# Table of formation energy, mean nearest-neighbour distance and effective electron mass for crystals that contain germanium

Calculated formation energy, mean nearest-neighbour distance and effective electron mass for 10 crystals that contain germanium. Method r2SCAN+rVV10, program unnamed.

```json
[
  {"crystal": "Sc2GeTe4", "structure": "R-3m", "formation energy (eV/atom)": -0.98, "mean nearest-neighbour distance (Å)": 2.89, "electron mass (mₑ)": 1.1},
  {"crystal": "Ba2GeSnF8", "structure": "P4mm", "formation energy (eV/atom)": -3.32, "mean nearest-neighbour distance (Å)": 2.27, "electron mass (mₑ)": 0.7},
  {"crystal": "Cr2SiGeSe6", "structure": "R3", "formation energy (eV/atom)": -0.62, "mean nearest-neighbour distance (Å)": 2.37, "electron mass (mₑ)": 0.5},
  {"crystal": "Y2SiGeO7", "structure": "Cm", "formation energy (eV/atom)": -3.21, "mean nearest-neighbour distance (Å)": 1.78, "electron mass (mₑ)": 0.5},
  {"crystal": "Ca2ZrGeO6", "structure": "Amm2", "formation energy (eV/atom)": -2.98, "mean nearest-neighbour distance (Å)": 1.96, "electron mass (mₑ)": 0.4},
  {"crystal": "GeSnO2", "structure": "P4mm", "formation energy (eV/atom)": -1.26, "mean nearest-neighbour distance (Å)": 2.11, "electron mass (mₑ)": 0.3},
  {"crystal": "HfGeSn2O8", "structure": "Pmm2", "formation energy (eV/atom)": -2.18, "mean nearest-neighbour distance (Å)": 1.97, "electron mass (mₑ)": 0.3},
  {"crystal": "Ge4TeSe2S", "structure": "Cm", "formation energy (eV/atom)": -0.17, "mean nearest-neighbour distance (Å)": 2.53, "electron mass (mₑ)": 0.3},
  {"crystal": "GeBi3SbSe7", "structure": "P3m1", "formation energy (eV/atom)": -0.35, "mean nearest-neighbour distance (Å)": 2.85, "electron mass (mₑ)": 0.2},
  {"crystal": "GeBi3SbTe7", "structure": "P3m1", "formation energy (eV/atom)": -0.20, "mean nearest-neighbour distance (Å)": 3.04, "electron mass (mₑ)": 0.2}
]
```

In most rows a higher formation energy goes with a larger mean nearest-neighbour distance. Ca2ZrGeO6 vs Ba2GeSnF8: the formation energy of Ca2ZrGeO6 is higher (-2.98 eV/atom vs -3.32 eV/atom), its mean nearest-neighbour distance smaller (1.96 Å vs 2.27 Å). Contrary to the trend. Ge4TeSe2S against Sc2GeTe4 is a further case. The formation energy of Ge4TeSe2S is higher (-0.17 eV/atom against -0.98 eV/atom), while its mean nearest-neighbour distance, at 2.53 Å, is smaller than the 2.89 Å found for Sc2GeTe4. Range of mean nearest-neighbour distance: from 1.78 Å for Y2SiGeO7 to 3.04 Å for GeBi3SbTe7.

Caveat: some of these crystals exist only on paper, and calculations of this kind do not show which of them can be made.